We calculated the minimum direct gaps of 9 crystals that contain rubidium with r2SCAN, running the calculations in GPAW. The table gathers the results. The structures used here were relaxed beforehand with PBE, another method. The mean atomic mass in the table is not a result of the calculations. It follows directly from the chemical formula.

| crystal | structure | mean atomic mass (u) | minimum direct gap (eV) |
|---|---|---|---|
| Rb3Bi | P6_3/mmc | 116.3 | 0.3 |
| Rb2TiF6 | P-3m1 | 37.0 | 5.4 |
| CsRbGeF6 | P3m1 | 45.0 | 6.7 |
| Rb2PdC2 | P-3m1 | 60.3 | 1.7 |
| RbKH2 | R-3m | 31.6 | 3.5 |
| RbAlF4 | P4/mbm | 31.4 | 7.9 |
| CsRbAu2 | P4/mmm | 153.1 | 2.0 |
| RbLiTa2O6 | Amm2 | 55.0 | 3.3 |
| RbLuS2 | R-3m | 81.1 | 3.5 |

In this table, mean atomic mass and minimum direct gap tend to pull against each other, with a higher mean atomic mass in most cases pairing with a smaller minimum direct gap. The trend breaks for CsRbGeF6 and RbKH2: CsRbGeF6 has a higher mean atomic mass (45.0 u, against 31.6 u for RbKH2), but the minimum direct gap of CsRbGeF6 is larger, at 6.7 eV against 3.5 eV. RbKH2 and RbAlF4 have nearly the same mean atomic mass, 31.6 u and 31.4 u, but clearly different minimum direct gap: 3.5 eV against 7.9 eV. For minimum direct gap, the table runs from 0.3 eV for Rb3Bi up to 7.9 eV for RbAlF4. Averaged over the 3 crystals that contain fluorine, the minimum direct gap is 6.7 eV, compared with 2.4 eV for the remaining crystals.